Below are work function and density of states near the Fermi level of 11 films that contain tantalum. They come from PBEsol calculations run in SIESTA. All structures come from an earlier relaxation with PBE.

```
crystal,crystal structure,film,work function (eV),DOS within 0.2 eV of the Fermi level (states/eV per atom)
Hf2TaC3(001),I4/mmm,6.9 Å,3.34,0.254
TaSiC2(10-10),P6_3mc,11.1 Å,3.81,0.286
TiTa2C3(001),Immm,14.1 Å,3.84,0.320
Ta2NbCN2(010),Amm2,18.5 Å,4.33,0.386
TaVC2(110),P4/mmm,4.4 Å,3.51,0.450
Ta2AsP(010),Imm2,6.8 Å,4.63,0.525
TaC(11-20),WC type,10.7 Å,3.82,0.606
HfTaNb2N4(11-20),P3m1,6.0 Å,3.57,0.612
TiTaSiGe(010),Cm,7.1 Å,4.13,0.810
Ta2CoMo(110),Heusler,8.9 Å,4.29,0.865
Ta2C(10-10),CdI2 type,5.4 Å,3.26,0.928
```

The largest work function belongs to Ta2AsP(010). The smallest belongs to Ta2C(10-10). Between the density of states near the Fermi level and the work function, this table shows no clear connection. The mean work function is 3.70 eV among the 7 crystals that contain carbon. It is 4.16 eV among the others.